# Calculated maximum atomic spin moment, work function and density of states near the Fermi level of films with (100) faces

Below are 9 films with (100) faces with their maximum atomic spin moment, work function and density of states near the Fermi level, each calculated with PBEsol using VASP.

| crystal | crystal structure | film | max. spin moment of an atom (μB) | work function (eV) | DOS within 0.2 eV of the Fermi level (states/eV per atom) |
|---|---|---|---|---|---|
| MnFe2Co3Ni(100) | – | 10 Å, Mn at the surface | 3.51 | 4.3 | 1.2 |
| PrMnCoSi2(100) | I-4m2 | 4.0 Å | 3.19 | 3.9 | 2.2 |
| FeCo2Ni2(100) | – | 11 Å, Co at the surface | 2.65 | 4.7 | 1.2 |
| Mn3Co3Br2F10(100) | – | 10 Å, Br at the surface | 4.56 | 5.3 | 0.5 |
| CrO2(100) | P4_2/mnm | 8.8 Å | 2.21 | 6.0 | 0.4 |
| TiAu2(100) | I4/mmm | 3.4 Å | 0.00 | 4.8 | 1.0 |
| Co3Pd(100) | Imm2 | 5.1 Å | 1.93 | 4.5 | 1.3 |
| CaFe2P2(100) | I4/mmm | 5.7 Å | 0.90 | 4.1 | 0.9 |
| CoCu4(100) | – | 7 Å, Cu at the surface | 1.52 | 4.8 | 0.9 |

The table shows a tendency for the work function to be smaller when the density of states near the Fermi level is higher. Compared with CaFe2P2(100), FeCo2Ni2(100) has a higher density of states near the Fermi level (1.2 states/eV per atom against 0.9 states/eV per atom) and still a work function that is larger (4.7 eV against 4.1 eV). Of all entries, CrO2(100) has the largest work function (6.0 eV) and PrMnCoSi2(100) the smallest work function (3.9 eV).